Calculated lattice parameter a and minimum optical phonon frequency for crystals of space group P6_222

For 7 crystals of space group P6_222 we calculated lattice parameter a and minimum optical phonon frequency with SevenNet-l3i5, using SevenNet, and collected the results in the table.

| crystal | a (Å) | min. optical phonon at Γ (cm⁻¹) |
|---|---|---|
| LaAl2B | 5.532 | 31.11 |
| Mg2Pt | 5.483 | 33.19 |
| LaZn2B | 5.415 | -30.34 |
| Mg2Co | 5.149 | -103.61 |
| WSi2 | 4.623 | 86.95 |
| MoSi2 | 4.618 | 111.12 |
| CrSi2 | 4.407 | 121.17 |

For the minimum optical phonon frequency, the two ends of the table are Mg2Co at -103.61 cm⁻¹ and CrSi2 at 121.17 cm⁻¹. Crystals with a higher minimum optical phonon frequency mostly have a smaller lattice parameter a. The tendency does not hold for LaAl2B and Mg2Co. The minimum optical phonon frequency of LaAl2B is higher, at 31.11 cm⁻¹ against -103.61 cm⁻¹, but its lattice parameter a is larger: 5.532 Å against 5.149 Å. A mean minimum optical phonon frequency of 106.41 cm⁻¹ holds for the 3 crystals that contain silicon, compared with -17.41 cm⁻¹ for the others.

One point on the frequencies listed: a negative number marks an imaginary frequency, and that means the crystal is not stable in the structure shown.